This table lists the electron affinity, band gap and ionisation energy of 6 films with (010) faces. All values were calculated with BEEF-vdW in VASP. All structures had already been relaxed with HSE06. The calculations here used those structures.

```
crystal,crystal structure,film,electron affinity (eV),band gap (eV),ionisation energy (eV)
BaMgF4(010),Cmc2_1,14.6 Å,1.796,6.43,8.227
Ba2ZnAsN(010),P2_1/m,8.3 Å,2.543,0.62,3.164
Ba3MoO6(010),C2/m,6.0 Å,2.552,2.02,4.576
Mg2Cd3Te3Se2(010),Cm,4.5 Å,3.671,2.28,5.954
Pb2TeSe(010),C2/m,17.8 Å,4.115,0.84,4.958
SnPb4TeSe4(010),R3m,8.7 Å,3.791,0.94,4.734
```

Which crystal has the highest ionisation energy? It is BaMgF4(010), at 8.227 eV. The lowest belongs to Ba2ZnAsN(010), at 3.164 eV. There is a trend here. As the band gap goes up, the ionisation energy tends to go up too. Expect some exceptions. Here is a case that breaks the rule. Ba3MoO6(010) has a band gap of 2.02 eV, Pb2TeSe(010) one of 0.84 eV. So the band gap is larger for Ba3MoO6(010). Its ionisation energy is 4.576 eV, though, and that is lower than 4.958 eV for Pb2TeSe(010).